Here are the density of states near the Fermi level and change in volume per atom of 12 point defects in crystals that contain titanium. None of these values is taken from experiment: each comes from my own r2SCAN calculation in VASP.

\begin{tabular}{lrrrr}
\hline
crystal & crystal structure & defect & DOS within 0.4 eV of the Fermi level (states/eV per atom) & change in volume (\%) \\
\hline
TiSiGe & F222 & 25\% Nb & 0.3 & 0.8 \\
TiPd3 & P6\_3/mmc & 8.33\% Au & 0.6 & 1.2 \\
TiCrP & P-62m & Cu-doped, cell of 27 atoms & 0.5 & 0.5 \\
Ti2TaNbRu4 & P4/mmm & 12.5\% Hf & 0.7 & 0.9 \\
Ti6CN5 & P2/m & 8.33\% V & 0.4 & -0.8 \\
TiTaNbAl9 & Fmm2 & 3.7\% In & 0.3 & 1.1 \\
TiMoN2 & P6\_3/mmc & Nb-doped, cell of 32 atoms & 0.4 & 0.6 \\
Ti3Sb & Pm-3n & 12.5\% Ga & 1.4 & -1.0 \\
TiTaAl6 & P4/mmm & Si-doped, cell of 32 atoms & 0.3 & -0.8 \\
Zr4HfTiN6 & Cm & 16.7\% Se & 0.4 & 12.1 \\
Ti2GaC & P6\_3/mmc & 12.5\% Pb & 0.3 & 1.6 \\
HfTi3C2N2 & Pmmm & 12.5\% O & 0.3 & 0.3 \\
\hline
\end{tabular}

The change in volume per atom ranges from -1.0 % for Ti3Sb with 12.5% Ga up to 12.1 % for Zr4HfTiN6 with 16.7% Se. No clear tendency links the change in volume per atom to the density of states near the Fermi level among these crystals.